This table contains 8 crystals that contain germanium. Their maximum atomic spin moment, Fermi velocity and density were computed in VASP 6.6.1 with AM05.

<table>
<tr><th>crystal</th><th>max. spin moment of an atom (μB)</th><th>mean Fermi velocity (×10⁵ m/s)</th><th>density (g/cm³)</th></tr>
<tr><td>MnAgPtGe (F-43m)</td><td>3.75</td><td>5.67</td><td>11.76</td></tr>
<tr><td>MnRh2Ge (Heusler)</td><td>3.60</td><td>3.73</td><td>10.32</td></tr>
<tr><td>MnCoAgGe (F-43m)</td><td>3.39</td><td>3.46</td><td>9.10</td></tr>
<tr><td>MnCo2Ge (Heusler)</td><td>2.98</td><td>5.10</td><td>9.04</td></tr>
<tr><td>Fe2CoGe (F-43m)</td><td>2.62</td><td>3.57</td><td>9.10</td></tr>
<tr><td>Mn3Ge (Cu3Au type)</td><td>1.65</td><td>1.90</td><td>8.52</td></tr>
<tr><td>VGeSnC (P3m1)</td><td>1.07</td><td>2.84</td><td>5.93</td></tr>
<tr><td>Co2SiGe (P4/mmm)</td><td>0.42</td><td>3.38</td><td>8.11</td></tr>
</table>

The smallest maximum atomic spin moment was calculated for Co2SiGe and the largest for MnAgPtGe, with values of 0.42 μB and 3.75 μB respectively. Where the maximum atomic spin moment is larger, the density is mostly higher too. Against the trend, a larger maximum atomic spin moment is found for MnCo2Ge than for Fe2CoGe (2.98 μB and 2.62 μB), whereas the density of MnCo2Ge is lower: 9.04 g/cm³, compared with 9.10 g/cm³. Averaged over the 5 crystals that contain manganese, the maximum atomic spin moment is 3.07 μB, while the remaining crystals average 1.37 μB.

It should be kept in mind that the possibility of making all of these crystals is not shown by such calculations. Some of them exist only on paper.